Calculated formation energy, mean nearest-neighbour distance and transverse speed of sound for crystals of three elements

Quantum ESPRESSO 7.5 was used with LDA to calculate formation energy, mean nearest-neighbour distance and transverse speed of sound. The calculations cover 10 crystals of three elements. The table below gives the results. The mean atomic mass is not a calculated result. It follows directly from the chemical formula.

\begin{tabular}{lrrrr}
\hline
crystal & formation energy (eV/atom) & mean nearest-neighbour distance (Å) & transverse speed of sound (km/s) & mean atomic mass (u) \\
\hline
Ba3Zn2Cd (P-3m1) & -0.19 & 3.4173 & 1.7 & 109.19 \\
La4PTe3 (Pm-3m) & -1.56 & 3.1264 & 2.2 & 121.18 \\
Li4I3Br (Pm-3m) & -1.57 & 2.8503 & 2.0 & 61.05 \\
Li4IBr3 (Pm-3m) & -1.73 & 2.7278 & 2.2 & 49.30 \\
ZrPdGe (half-Heusler) & -0.85 & 2.6178 & 2.8 & 90.09 \\
LiAlGe (half-Heusler) & -0.35 & 2.5487 & 3.9 & 35.52 \\
Al3As2P (I-4m2) & -0.51 & 2.4016 & 3.6 & 43.63 \\
Hf2TaC3 (P-3m1) & -0.95 & 2.2468 & 4.0 & 95.66 \\
BaNbO3 (cubic perovskite) & -3.27 & 2.1922 & 3.9 & 55.65 \\
Hf2VB6 (R-3m) & -0.93 & 1.9666 & 5.0 & 52.53 \\
\hline
\end{tabular}

The data show an inverse tendency. A larger mean nearest-neighbour distance generally comes with a lower transverse speed of sound. The tendency does not hold for every pair. For La4PTe3, the mean nearest-neighbour distance is larger than for Li4I3Br (3.1264 Å and 2.8503 Å), but the transverse speed of sound is higher (2.2 km/s and 2.0 km/s). The transverse speed of sound is highest for Hf2VB6 (5.0 km/s) and lowest for Ba3Zn2Cd (1.7 km/s).